Below are 8 point defects in crystals that contain lithium with their maximum atomic spin moment and maximum gap near the Fermi level. Each value was calculated in CP2K with PBE+D3. The crystal structures were relaxed with PBE before these calculations.

```
crystal	crystal structure	defect	max. spin moment of an atom (μB)	max. gap near the Fermi level (eV)
LiGaS2	R3m	Li vacancy, cell of 27 atoms	0.27	0.32
SrLiN	P4_2/mmc	Sr interstitial, cell of 25 atoms	0.00	0.39
Li2AlGaTe4	I-4	25% Br	0.47	0.77
LiAlS2	P3m1	Al-on-S antisite (next to 3 Al and 1 Li), cell of 36 atoms	0.36	0.90
Li4AgF5	R-3m	Pb-doped, cell of 40 atoms	0.30	2.11
Li4SeS	R-3m	25% As	0.73	2.19
LiAlO2	P4_12_12	12.5% N	0.91	2.76
NaLi7O4	P-43m	Cd-doped, cell of 48 atoms	0.50	2.93
```

The maximum gap near the Fermi level is largest for Cd-doped NaLi7O4 and smallest for the Li vacancy in LiGaS2. The values are 2.93 eV and 0.32 eV. As a rule of thumb, a larger maximum atomic spin moment comes with a larger maximum gap near the Fermi level in this table. Some crystals do not follow it. The trend does not hold for Li2AlGaTe4 with 25% Br and Pb-doped Li4AgF5. Maximum atomic spin moment: 0.47 μB for Li2AlGaTe4 with 25% Br, 0.30 μB for Pb-doped Li4AgF5. Maximum gap near the Fermi level: 0.77 eV for Li2AlGaTe4 with 25% Br, 2.11 eV for Pb-doped Li4AgF5. So Li2AlGaTe4 with 25% Br has the larger maximum atomic spin moment, but its maximum gap near the Fermi level is smaller.